Listed below are 18 crystals that contain lanthanum together with their maximum atomic spin moment and band gap on the k-point mesh. The values come from r2SCAN calculations performed in VASP. Structural relaxation was carried out beforehand with PBE+U, and the resulting structures were used without further change. Gaps under 0.1 eV are given as zero. Unlike the other columns, the mean atomic mass is obtained from the formula rather than from the calculations.

```
crystal,max. spin moment of an atom (μB),gap on the k-point mesh (eV),mean atomic mass (u)
LaFe3B4O12 (C2),4.20,1.65,27.08
Li2La2Cr3O10 (Immm),2.06,0.00,35.75
LaCr3CuO8 (P3m1),2.48,0.00,37.42
La4Fe2Os4O19 (I222),3.95,0.00,59.73
NaLaMnO4 (P4/nmm),2.73,0.33,40.12
La4TlCoO8 (Cmmm),2.35,0.00,67.64
La2Mn2SiO7 (P2_12_12),4.37,2.74,43.98
La2MnPtO6 (P2_1/c),4.37,1.24,62.38
SrLaFe2O5 (Pmc2_1),3.97,0.28,46.47
LaMnSO6 (C2/c),3.72,0.71,35.77
LaNi3B4O12 (R32),1.28,0.00,27.51
Sr2LaCr2O7 (I4mm),2.52,0.00,44.18
La5CoRe3O16 (P-1),2.69,0.26,62.72
La3FeO6 (Cmc2_1),3.94,2.52,56.86
La3YMn2O8 (P4mm),4.33,0.43,53.11
La2MnO4 (P4_2/ncm),4.39,0.81,56.68
LaCoF6 (P4_2/mcm),3.25,1.02,38.98
Ca2LaMn4O8 (Amm2),4.12,0.00,37.79
```

The maximum atomic spin moments range from 1.28 μB for LaNi3B4O12 to 4.39 μB for La2MnO4. A larger band gap on the k-point mesh usually goes with a larger maximum atomic spin moment in this table. One departure concerns NaLaMnO4 and Ca2LaMn4O8. The band gap on the k-point mesh is 0.33 eV for NaLaMnO4 and 0.00 eV for Ca2LaMn4O8, while the maximum atomic spin moment is 2.73 μB and 4.12 μB respectively, so the maximum atomic spin moment of NaLaMnO4 is smaller despite the larger band gap on the k-point mesh.